The mean nearest-neighbour distance, formation energy and minimum direct gap in the following table are calculated values. They were obtained with r2SCAN in the unnamed code for 12 crystals of space group Fm-3m. Keep in mind that the mean atomic mass is given by the formula. It is not an output of the calculations.

| crystal | mean atomic mass (u) | mean nearest-neighbour distance (Å) | formation energy (eV/atom) | minimum direct gap (eV) |
|---|---|---|---|---|
| Mg2TaAlO6 | 35.3 | 2.02 | -2.7043 | 2.47 |
| CaZrF6 | 30.7 | 2.04 | -4.1135 | 7.70 |
| Sr2TiGeO6 | 39.2 | 2.07 | -2.9824 | 3.17 |
| MgGe2TeO6 | 39.3 | 2.08 | -1.1746 | 2.49 |
| Ca2TiSnO6 | 34.3 | 2.11 | -2.8537 | 3.65 |
| Ba2LiReO6 | 56.4 | 2.11 | -2.5925 | 2.35 |
| Sr2NbGaO6 | 43.4 | 2.14 | -2.9760 | 3.81 |
| ZrTiPb2O6 | 64.9 | 2.15 | -2.6030 | 2.89 |
| Ba2HfTiO6 | 59.7 | 2.18 | -3.5339 | 2.90 |
| Sr2ZrSnO6 | 48.1 | 2.21 | -3.0229 | 5.01 |
| Sr6TiO8 | 46.8 | 2.29 | -3.0791 | 3.79 |
| K2LiSbI6 | 96.8 | 3.20 | -1.1827 | 2.44 |

Of all crystals in the table, K2LiSbI6 has the largest mean nearest-neighbour distance (3.20 Å), and Mg2TaAlO6 has the smallest mean nearest-neighbour distance (2.02 Å). On the whole, the mean nearest-neighbour distance rises with the mean atomic mass: where the mean atomic mass is higher, the mean nearest-neighbour distance is mostly larger too. ZrTiPb2O6 and Sr6TiO8 go against this tendency. The mean atomic mass is 64.9 u for ZrTiPb2O6 and 46.8 u for Sr6TiO8, so it is higher for ZrTiPb2O6, but the mean nearest-neighbour distance of ZrTiPb2O6 is smaller: 2.15 Å compared with 2.29 Å.